Table: effective electron mass and band gap for crystals of three elements

For 8 crystals of three elements, the effective electron mass and band gap were computed with r2SCAN+D3(BJ) in the unnamed plane-wave code. The table shows them. Structure relaxation was done earlier, with PBEsol. The mean atomic mass in the table is not a calculated result. It follows from the formula.

```
crystal	electron mass (mₑ)	mean atomic mass (u)	band gap (eV)
MgZn4S5 (R3m)	0.21	44.6	2.9
SiGe5N8 (I-4)	0.26	35.9	2.7
HfTi3S8 (Cm)	0.91	48.2	0.4
MgZn4Te5 (R3m)	0.13	92.4	1.9
Li6CdBr8 (Fm-3m)	0.39	52.9	3.9
Sc3InN4 (R-3m)	0.45	38.2	1.0
Ba3B2N4 (P2_12_12_1)	1.43	54.4	2.9
Ga5SbAs4 (Cm)	0.04	77.0	0.7
```

In this table the effective electron mass and the band gap show no clear relation.